This table gives calculated values of the volume per atom and lattice parameter b for 8 crystals of space group Pmm2 that contain palladium. All calculations were carried out with PET-OMAD-S in UPET.

```
crystal     volume per atom (Å³)  b (Å)
PdPtS2                      18.3   6.10
Ag5PdSn2                    17.6   5.74
CoPdSbAs                    16.7   5.29
In4Ni6AgPd                  16.2   5.12
Cd7Pd                       19.3   4.76
Ag7Pd                       16.3   4.68
Hg7Pd                       23.3   4.62
Cu7Pd                       11.8   4.16
```

At the top of the range for volume per atom is Hg7Pd, with 23.3 Å³. At the bottom is Cu7Pd, with 11.8 Å³. In this table there is no clear relation between the lattice parameter b and the volume per atom.